The entries in the table are the density of states near the Fermi level and formation energy of 11 crystals that contain lanthanum, computed with PBEsol in GPAW 26.7.0.

```
crystal     structure  DOS within 0.2 eV of the Fermi level (states/eV per atom)  formation energy (eV/atom)
LaInRh2Bi        I4mm                                                       0.73                     -0.4571
CsLaSn2S6      P4/mmm                                                       0.17                     -0.9394
LaAu3        P6_3/mmc                                                       0.43                     -0.6510
La2Cu2SnPb      P-6m2                                                       0.30                     -0.5252
LaMg4Si3       P4/mmm                                                       0.31                     -0.3377
KLaSnBiO6       F-43m                                                       0.10                     -1.8294
LaInRh2Sn        I4mm                                                       0.57                     -0.5896
La2TiCuS6       Fm-3m                                                       0.29                     -1.3455
CsLaTi2Te6      P-6m2                                                       0.52                     -0.8465
La2NiSnO6      P4/mmm                                                       0.15                     -2.3141
LaGa3Pd2       P6/mmm                                                       0.41                     -0.7978
```

The density of states near the Fermi level ranges from 0.10 states/eV per atom for KLaSnBiO6 to 0.73 states/eV per atom for LaInRh2Bi. Crystals with a higher density of states near the Fermi level tend to have a higher formation energy as well, although the trend is not without exceptions. CsLaTi2Te6 and La2Cu2SnPb go against this trend. CsLaTi2Te6 has the higher density of states near the Fermi level of the two (0.52 states/eV per atom against 0.30 states/eV per atom), yet its formation energy, -0.8465 eV/atom, is lower than that of La2Cu2SnPb, -0.5252 eV/atom. One more exception involves LaInRh2Sn and LaMg4Si3. If we compare the two, the density of states near the Fermi level of LaInRh2Sn is higher, 0.57 states/eV per atom against 0.31 states/eV per atom. Its formation energy, however, is lower: -0.5896 eV/atom for LaInRh2Sn and -0.3377 eV/atom for LaMg4Si3. Among the entries, 5 crystals contain tin. Their density of states near the Fermi level averages 0.26 states/eV per atom, while the others average 0.45 states/eV per atom.